### Table of volume per atom, formation energy and density for crystals that contain nickel

Calculations with PBE in VASP gave volume per atom, formation energy and density for 9 crystals that contain nickel. The table collects the results. Unlike the other columns, the mean atomic mass follows directly from the formula.

```
crystal     structure  volume per atom (Å³)  mean atomic mass (u)  formation energy (eV/atom)  density (g/cm³)
Fe2CoNiB4          Pm                   7.9                 34.07                     -0.3547              7.2
CoNiP2           Pmma                  12.3                 44.89                     -0.4509              6.1
VNi2Si           Pmm2                  11.7                 49.10                     -0.3243              7.0
ScNi6AsP3       P-6m2                  12.6                 51.36                     -0.6190              6.8
Ni2WMoSi8        C222                  13.3                 51.82                     -0.0321              6.5
NiRu3Si4           R3                  12.8                 59.28                     -0.5730              7.7
Al2NiPtRu        I4mm                  13.8                 81.76                     -0.3250              9.8
NiIrRu2Ge2      P-4m2                  14.2                 99.72                     -0.0286             11.6
NiAuSn2         P-3m1                  20.2                123.27                     -0.2308             10.1
```

The volume per atom ranges from 7.9 Å³ for Fe2CoNiB4 to 20.2 Å³ for NiAuSn2. The volume per atom and the mean atomic mass tend to rise together in this table. The tendency fails for CoNiP2 and VNi2Si. The volume per atom is 12.3 Å³ for CoNiP2 and 11.7 Å³ for VNi2Si. The mean atomic mass is 44.89 u for CoNiP2 and 49.10 u for VNi2Si, so that of CoNiP2 is lower.